**Table of maximum shift of a host atom, outward shift of the neighbours and defect formation energy for platinum vacancies**

The table lists maximum shift of a host atom, outward shift of the neighbours and defect formation energy for 7 platinum vacancies, calculated with PBE in GPAW.

\begin{tabular}{lrrrrr}
\hline
crystal & crystal structure & defect & max. shift of a host atom (Å) & mean outward shift of neighbours (Å) & defect formation energy (eV) \\
\hline
PtTe & R-3m & Pt vacancy, cell of 27 atoms & 0.65 & -0.215 & 1.14 \\
TiPtSi & half-Heusler & Pt vacancy, cell of 23 atoms & 0.28 & -0.138 & 3.32 \\
Hg4Pt & Im-3m & Pt vacancy, cell of 24 atoms & 0.12 & -0.111 & 1.13 \\
AlPtMo6 & Pm-3 & Pt vacancy, cell of 31 atoms & 0.06 & -0.059 & 4.17 \\
LiPt & WC type & Pt vacancy, cell of 35 atoms & 0.07 & -0.033 & 2.29 \\
MgPtO2 & R-3m & Pt vacancy, cell of 27 atoms & 0.14 & 0.048 & 3.90 \\
CdPtF6 & R-3 & Pt vacancy, cell of 31 atoms & 0.45 & 0.445 & 9.44 \\
\hline
\end{tabular}

Of all entries, the Pt vacancy in CdPtF6 has the highest defect formation energy, 9.44 eV, and the Pt vacancy in Hg4Pt the lowest, 1.13 eV. The data show a tendency for a higher defect formation energy to go with a larger outward shift of the neighbours. The tendency does not hold for the Pt vacancy in PtTe compared with the Pt vacancy in Hg4Pt. Although the defect formation energy of the Pt vacancy in PtTe is higher (1.14 eV against 1.13 eV), its outward shift of the neighbours, −0.215 Å, is smaller than the −0.111 Å of the Pt vacancy in Hg4Pt. Conditions: neutral defects. Reference for exchanged atoms: the pure elements.